**Calculated net spin moment per atom and band gap on the k-point mesh of crystals that contain manganese**

The table below lists the net spin moment per atom and band gap on the k-point mesh of 11 crystals that contain manganese, as I calculated them with r2SCAN in VASP 6.6.1. I had relaxed the crystal structures with PBE+U before these calculations. Zero stands for any gap under 0.1 eV.

| crystal | net moment per atom (μB) | gap on the k-point mesh (eV) |
|---|---|---|
| Mn4BO7 (P6_3) | 1.367 | 0.00 |
| MnFeNi4O8 (F-43m) | 1.071 | 0.00 |
| BaMn2F7 (C2/c) | 0.900 | 0.17 |
| Mn2Au2OF6 (Fd-3m) | 0.727 | 0.00 |
| VMn4CoO8 (P-1) | 0.571 | 1.00 |
| Ba3MnIrO6 (R-3c) | 0.364 | 0.13 |
| V2MnTl2O8 (P4bm) | 0.231 | 1.24 |
| K2MnNiF6 (R3m) | 0.200 | 2.43 |
| MnCo3Ag3O8 (R-3m) | 0.200 | 1.07 |
| LiMnCoF6 (P321) | 0.111 | 0.24 |
| Rb2MnCrF10 (Pmc2_1) | 0.000 | 0.81 |

- The net spin moment per atom and the band gap on the k-point mesh tend to move in opposite directions, with some exceptions.
- I note V2MnTl2O8 and LiMnCoF6 as one departure from the rule. The net spin moment per atom of V2MnTl2O8 (0.231 μB) is larger than that of LiMnCoF6 (0.111 μB), and still its band gap on the k-point mesh, 1.24 eV, is larger than 0.24 eV.
- K2MnNiF6 and Rb2MnCrF10 also go against the tendency: K2MnNiF6 has the larger net spin moment per atom (0.200 μB against 0.000 μB), yet its band gap on the k-point mesh is larger than that of Rb2MnCrF10 (2.43 eV against 0.81 eV).